The table lists 12 single layers with their mean nearest-neighbour distance and minimum direct gap. All values were calculated with r2SCAN+D3(BJ)-ATM in the unnamed plane-wave code.

```
crystal     mean nearest-neighbour distance (Å)  minimum direct gap (eV)
AlN                                       1.791                      4.2
Ti4BrN4Cl3                                2.157                      0.9
V2Pd3S8                                   2.173                      2.0
TiPBr                                     2.495                      1.6
MoPBr                                     2.509                      0.4
WTeS                                      2.523                      1.7
MoTeS                                     2.523                      0.4
GaInTeS                                   2.587                      2.1
LuYCl6                                    2.596                      5.6
GeSbTe3                                   2.653                      1.4
GeBiTe3                                   2.667                      1.7
GaInTe2                                   2.684                      1.8
```

The table gives no sign of a clear link between the minimum direct gap and the mean nearest-neighbour distance. Consider the 3 crystals that contain bromine. Their mean minimum direct gap is 1.0 eV. The remaining crystals average 2.3 eV.